Films with (001) faces: calculated surface energy, mean nearest-neighbour distance and work function

The table lists the surface energy, mean nearest-neighbour distance and work function of 9 films with (001) faces. All values were calculated with PBEsol in Quantum ESPRESSO 7.5.

| crystal | crystal structure | film | surface energy (J/m²) | mean nearest-neighbour distance (Å) | work function (eV) |
|---|---|---|---|---|---|
| Si(001) | I4_1/amd | 7.2 Å | 1.20 | 2.4354 | 4.49 |
| CaBi2(001) | Cmcm | 4.5 Å | 0.58 | 3.0659 | 3.76 |
| PbBi(001) | rock salt | 12.8 Å | 0.26 | 3.1314 | 3.89 |
| WSi2(001) | I4/mmm | 15.7 Å | 2.82 | 2.5678 | 4.53 |
| Zn(001) | fcc | 9.6 Å | 1.09 | 2.7034 | 4.54 |
| TiRuGe(001) | P4/nmm | 12.1 Å | 1.04 | 2.5802 | 3.92 |
| Pd(001) | fcc | 21.3 Å | 1.93 | 2.7355 | 5.23 |
| Ir(001) | fcc | 13.4 Å | 3.41 | 2.6705 | 5.67 |
| Al2Cu3(001) | C2/m | 4.2 Å | 1.69 | 2.4488 | 4.50 |

Crystals with a higher surface energy tend to have a larger work function. The trend does not hold for Al2Cu3(001) relative to Zn(001). The surface energy is higher for Al2Cu3(001) (1.69 J/m²) than for Zn(001) (1.09 J/m²). The work function of Al2Cu3(001) (4.50 eV) is nonetheless smaller than that of Zn(001) (4.54 eV). Ir(001) shows the largest work function in the table, with 5.67 eV. CaBi2(001) lies at the other end, with 3.76 eV.